Computed values for films with (11-20) faces: ionisation energy, electron affinity and minimum direct gap

Here is what I got for 14 films with (11-20) faces. The table lists their ionisation energy, electron affinity and minimum direct gap, all calculated with PBE0@PBE in GPAW. For the structures I used PBEsol relaxations done in advance, with a different method from the one used here.

```
crystal	crystal structure	film	ionisation energy (eV)	electron affinity (eV)	minimum direct gap (eV)
CaLiAlF6(11-20)	P312	7.5 Å	10.68	1.5	9.19
Ca2BrCl3(11-20)	P-6m2	7.1 Å	7.63	1.4	6.21
LaYO3(11-20)	P3m1	3.8 Å	5.94	0.9	5.30
Mg2Zn2SeS3(11-20)	P3m1	3.9 Å	7.43	2.7	4.80
BaHfS3(11-20)	P3m1	4.4 Å	6.44	1.8	4.73
Zn3SeS2(11-20)	P3m1	7.7 Å	7.08	2.9	4.14
CdSe(11-20)	wurtzite	4.3 Å	6.86	3.2	3.69
Cd2SeS(11-20)	P3m1	6.3 Å	6.92	3.5	3.47
Al2InAsP2(11-20)	P3m1	8.0 Å	6.27	3.6	2.90
Al3In2B5N10(11-20)	–	7 Å, In at the surface	5.27	2.8	2.66
InAlN2(11-20)	P3m1	5.0 Å	6.35	3.8	2.52
MgGeSe3(11-20)	R3c	9.9 Å	5.87	3.7	2.42
In2AsP(11-20)	R3m	6.3 Å	5.72	4.1	2.06
Ga2AsP(11-20)	R3m	5.9 Å	5.89	4.4	1.84
```

Of all the entries, CaLiAlF6(11-20) comes out with the largest minimum direct gap (9.19 eV), while the smallest minimum direct gap belongs to Ga2AsP(11-20) (1.84 eV). The minimum direct gap and the electron affinity run against each other fairly well: a larger minimum direct gap mostly means a smaller electron affinity, with some exceptions. I'd point to CaLiAlF6(11-20) and LaYO3(11-20) as one exception. The minimum direct gap is 9.19 eV for CaLiAlF6(11-20) and 5.30 eV for LaYO3(11-20), while the electron affinity is 1.5 eV for CaLiAlF6(11-20) and 0.9 eV for LaYO3(11-20), so the electron affinity of CaLiAlF6(11-20) is larger despite its larger minimum direct gap. The 3 crystals that contain phosphorus have a mean minimum direct gap of 2.27 eV, the others one of 4.47 eV.